## Mean nearest-neighbour distance and surface energy of films that contain arsenic

Let me start with what is in the table: 11 films that contain arsenic and their mean nearest-neighbour distance and surface energy, each value from a MACE calculation with MACE-MPA-0+D3(BJ).

```
crystal         crystal structure    film  mean nearest-neighbour distance (Å)  surface energy (J/m²)
In3SbAsP(100)                Imm2   6.5 Å                                 2.62                   0.65
Cd2As2O7(110)                C2/m   5.5 Å                                 1.81                   0.65
LiBeAs(001)                P4/nmm  18.2 Å                                 2.41                   0.68
InAs(110)             zinc blende   6.6 Å                                 2.63                   0.69
AsP(11-20)                    R3m  10.9 Å                                 2.33                   0.77
Ga2InAs2P(100)               Imm2   6.1 Å                                 2.43                   0.80
Al4SbAs3(010)                  Cm   8.2 Å                                 2.46                   0.81
GaIn2AsP2(010)               Imm2  12.3 Å                                 2.45                   0.85
Ga2AsP(010)                    Cm  17.6 Å                                 2.37                   0.86
IrAs2(010)                 P2_1/c   6.1 Å                                 2.42                   1.74
Ta2As3P(010)                   Cm   6.7 Å                                 2.50                   2.15
```

There is no obvious connection in this table between the mean nearest-neighbour distance of a crystal and its surface energy. In mean nearest-neighbour distance, LiBeAs(001) and IrAs2(010) are almost level, 2.41 Å against 2.42 Å. In surface energy they are clearly apart, 0.68 J/m² against 1.74 J/m².